### Results for crystals of space group P1, transverse speed of sound, density and shear modulus

The table below gives the transverse speed of sound, density and shear modulus of 13 crystals of space group P1, all calculated with MACE-MPA-0 in MACE.

| crystal | transverse speed of sound (km/s) | density (g/cm³) | shear modulus (GPa) |
|---|---|---|---|
| ZrTi2Si3O12 | 2.10 | 2.6 | 11.24 |
| ZrSiGeSnO8 | 1.98 | 3.0 | 11.57 |
| Al5Ga3C2O8 | 3.94 | 3.5 | 54.23 |
| Si2GeSn3O12 | 2.10 | 3.9 | 17.10 |
| K4Zn3CdO6 | 2.46 | 4.0 | 24.27 |
| Ti5V3O16 | 4.12 | 4.1 | 69.25 |
| MgZn3Si4N8 | 5.02 | 4.3 | 108.70 |
| ScGa11Ge6O30 | 3.33 | 5.2 | 57.20 |
| HfTiV2O8 | 3.56 | 5.7 | 73.03 |
| Y2TaNbO8 | 3.31 | 6.5 | 70.84 |
| LuYNb2O8 | 3.32 | 6.5 | 71.75 |
| Ni2PtRuSi2Ge2 | 2.55 | 9.0 | 58.15 |
| Hf2NbWO8 | 2.69 | 9.0 | 65.13 |

As a tendency, a higher shear modulus goes with a higher transverse speed of sound. An exception is Y2TaNbO8: its shear modulus is higher than that of Al5Ga3C2O8 (70.84 GPa against 54.23 GPa), yet its transverse speed of sound is lower (3.31 km/s against 3.94 km/s). Of the crystals in the table, MgZn3Si4N8 has the highest transverse speed of sound, 5.02 km/s, and ZrSiGeSnO8 the lowest transverse speed of sound, 1.98 km/s.

These results say nothing about whether every crystal here can be made, and some exist only on paper.